The density, bulk modulus and product of resistivity and mean free path given here for 8 crystals of the Cu3Au type are calculated values (PBEsol, VASP).

```
crystal,density (g/cm³),bulk modulus (GPa),resistivity × mean free path (×10⁻¹⁶ Ω m²)
TaRu3,14.0,307.0,4.8
Pt3Rh,19.5,291.4,3.5
VPt3,18.3,275.2,8.6
MnPt3,18.3,251.1,7.5
HfRh3,13.8,249.1,7.0
AgPd3,11.8,180.3,6.4
NbZn3,8.2,140.2,14.6
Ca3Li,1.5,15.9,16.8
```

Crystals with a higher density tend to have a higher bulk modulus, although not without exception. An exception is VPt3: its density is higher than that of TaRu3 (18.3 g/cm³ against 14.0 g/cm³), yet its bulk modulus is lower (275.2 GPa against 307.0 GPa). Grouping the table by whether the crystals contain platinum gives a mean density of 18.7 g/cm³ for those 3 crystals and 9.9 g/cm³ for the others. The density ranges from 1.5 g/cm³ for Ca3Li to 19.5 g/cm³ for Pt3Rh.